Calculated change in volume per atom and distance to the site's neighbours for point defects in crystals that contain silicon

Below are the change in volume per atom and distance to the site's neighbours of 18 point defects in crystals that contain silicon, all calculated with PBE using GPAW 26.7.0.

\begin{tabular}{lrrrr}
\hline
crystal & crystal structure & defect & change in volume (\%) & mean distance to neighbours (Å) \\
\hline
Si4GeC5 & I-4m2 & Al-doped, cell of 50 atoms & 0.043 & 1.99 \\
SiGeO4 & Cmmm & Ag-doped, cell of 24 atoms & 5.742 & 2.04 \\
TiSi5C6 & P3m1 & 5.56\% B & 0.827 & 2.05 \\
Si4GeC3 & P-43m & 12.5\% Al & 1.072 & 2.13 \\
SiGe5 & Imm2 & 11.1\% B & -1.623 & 2.17 \\
WSiC2 & R3m & 12.5\% P & 5.818 & 2.19 \\
Si13Ge & R3m & P-doped, cell of 42 atoms & -0.585 & 2.36 \\
Si5Ge7 & Cm & 10\% P & -0.053 & 2.41 \\
Si7Ge3 & Cm & Al-doped, cell of 30 atoms & 0.418 & 2.45 \\
Si3Ge5 & P3m1 & P-doped, cell of 32 atoms & 0.173 & 2.46 \\
SiGe2Pb & R3m & 25\% Ga & -4.691 & 2.50 \\
Si6Ge5Sn & Cm & As-doped, cell of 24 atoms & 0.574 & 2.53 \\
SiGe4 & R-3m & As-doped, cell of 30 atoms & 1.126 & 2.54 \\
TiPtSi & half-Heusler & Au-doped, cell of 24 atoms & 0.818 & 2.61 \\
Si7Ge5C2 & R3m & Bi-doped, cell of 42 atoms & 1.666 & 2.62 \\
HfTi3Si4 & Pm & 6.25\% Ge & 0.503 & 2.65 \\
Si7Sn & R3m & Bi-doped, cell of 32 atoms & 0.257 & 2.66 \\
HfTiSi2 & Pmc2\_1 & 25\% Ta & 0.013 & 2.71 \\
\hline
\end{tabular}

At the top of the distance to the site's neighbours range is HfTiSi2 with 25% Ta with 2.71 Å, and at the bottom is Al-doped Si4GeC5 with 1.99 Å. I see no clear connection between the distance to the site's neighbours and the change in volume per atom of these crystals. I split the table into the 5 crystals that contain carbon and the others. The mean distance to the site's neighbours is 2.20 Å in the first group and 2.47 Å in the second. For SiGe5 with 11.1% B the change in volume per atom is -1.623 % and for WSiC2 with 12.5% P it is 5.818 %, a clear difference, even though their distance to the site's neighbours values, 2.17 Å and 2.19 Å, are nearly the same.